# Results for crystals that contain phosphorus: Fermi velocities

The table lists the Fermi velocities of 6 crystals that contain phosphorus, calculated with PBE+SOC in SIESTA. The geometries come from an earlier relaxation with PBE. Mean atomic masses are given by the formula of each crystal and are not calculated results.

| crystal | mean atomic mass (u) | mean Fermi velocity (×10⁵ m/s) |
|---|---|---|
| Ni2PI (Cm) | 68.8 | 3.645 |
| ZnSiSbP (R3m) | 61.5 | 4.310 |
| ZnSiAsP (R3m) | 49.8 | 4.464 |
| ZnSiBiP (R3m) | 83.4 | 4.779 |
| Hg2PBr (P3m1) | 128.0 | 5.722 |
| MgGeBiP (R3m) | 84.2 | 6.817 |

- In most cases, where the Fermi velocity is higher, the mean atomic mass is higher too.
- The tendency does not hold for ZnSiAsP and Ni2PI. Although ZnSiAsP has a higher Fermi velocity (4.464 ×10⁵ m/s, compared with 3.645 ×10⁵ m/s), its mean atomic mass is lower: 49.8 u against 68.8 u.
- With 6.817 ×10⁵ m/s, MgGeBiP has the highest Fermi velocity of all, while the Fermi velocity of Ni2PI, 3.645 ×10⁵ m/s, is the lowest in the table.
- Along ZnSiAsP 4.464 ×10⁵ m/s, ZnSiSbP 4.310 ×10⁵ m/s, ZnSiBiP 4.779 ×10⁵ m/s, where a single element moves down its group, the Fermi velocity follows no steady direction.